# Table of formation energy, density and volume per atom for crystals of space group P-6m2 that contain nickel

The table lists 21 crystals of space group P-6m2 that contain nickel with their formation energy, density and volume per atom. Every value comes from my r2SCAN calculations in the unnamed plane-wave code.

\begin{tabular}{lrrr}
\hline
crystal & formation energy (eV/atom) & density (g/cm³) & volume per atom (Å³) \\
\hline
CsRbNi2Cl6 & -1.5989 & 3.509 & 25.953 \\
Sr2NiCuP2 & -0.9547 & 4.912 & 20.250 \\
Sr2NiCuSb2 & -0.7765 & 5.816 & 25.746 \\
ZrNi6Si4 & -0.6731 & 6.975 & 12.028 \\
TiNi6Si4 & -0.5925 & 6.596 & 11.726 \\
ZrNi6Si3Ge3 & -0.4030 & 7.481 & 12.730 \\
La2AlGaNi8 & -0.3722 & 7.932 & 14.725 \\
Ni4SiGe & -0.3436 & 8.378 & 11.082 \\
La2ZnGaNi8 & -0.3297 & 8.347 & 14.630 \\
Ni2SeS & -0.2964 & 6.674 & 14.208 \\
La2GaNi8Cu & -0.2909 & 8.437 & 14.443 \\
La2GaInNi8 & -0.2890 & 8.376 & 15.396 \\
Ni2Pd2SiGe & -0.2562 & 9.187 & 12.982 \\
In2Ni3Sn & -0.2408 & 8.536 & 17.003 \\
Ni2PBr & -0.2352 & 6.203 & 15.276 \\
Ni2AsBr & -0.1395 & 6.893 & 16.394 \\
Ni2SnBi & -0.0896 & 10.261 & 18.006 \\
Ni3CuSn2 & -0.0095 & 9.473 & 13.938 \\
NiRu3 & 0.0840 & 11.660 & 12.885 \\
NiAu2Pt & 0.1328 & 17.421 & 15.434 \\
Ni3CuBi2 & 0.3770 & 11.458 & 15.884 \\
\hline
\end{tabular}

I see a general trend: a higher formation energy usually comes with a higher density. Compare Ni2PBr with Ni4SiGe. The formation energy of Ni2PBr is -0.2352 eV/atom, that of Ni4SiGe -0.3436 eV/atom, but the density of Ni2PBr, 6.203 g/cm³, is lower than that of Ni4SiGe, 8.378 g/cm³. NiAu2Pt comes out on top in density at 17.421 g/cm³, while CsRbNi2Cl6 sits at the bottom with 3.509 g/cm³.